For 11 crystals that contain arsenic, the density and volume per atom were computed at the PET-MAD-S 1.6 level in UPET and are listed here. Unlike the other columns, the mean atomic mass followed directly from the formula.

| crystal | structure | density (g/cm³) | mean atomic mass (u) | volume per atom (Å³) |
|---|---|---|---|---|
| Zn3BiAs2P | P-6m2 | 5.3 | 83.7 | 26.41 |
| Ga2In3As5 | R3m | 5.4 | 85.9 | 26.22 |
| AlGa2BiAs2 | I-4m2 | 5.7 | 87.5 | 25.69 |
| Al2In3As4P | Cm | 4.7 | 72.9 | 25.49 |
| AlGa7Sb3As5 | Pm | 5.2 | 78.4 | 24.99 |
| GaAlAs2 | P-4m2 | 4.5 | 61.6 | 22.88 |
| Zn2AsI | P-6m2 | 6.1 | 83.1 | 22.59 |
| Al3Ga2As4P | I-4m2 | 4.1 | 55.1 | 22.40 |
| Mo2As3P | Cm | 7.5 | 74.6 | 16.58 |
| TaNb2AsO10 | Pm | 5.4 | 43.0 | 13.29 |
| Zn2As2O7 | C2/m | 5.0 | 35.7 | 11.85 |

Crystals with a larger volume per atom mostly had a higher mean atomic mass as well, though not in every case. Comparing Al2In3As4P with Zn2AsI gave an exception. Al2In3As4P had a larger volume per atom, 25.49 Å³ against 22.59 Å³, and still a mean atomic mass that was lower, 72.9 u against 83.1 u. Taking only the 5 crystals that contain gallium gave a mean volume per atom of 24.44 Å³. The other crystals averaged 19.37 Å³. With almost equal volumes per atom (22.88 Å³ and 22.59 Å³), GaAlAs2 and Zn2AsI still came out with clearly different mean atomic masses, 61.6 u and 83.1 u.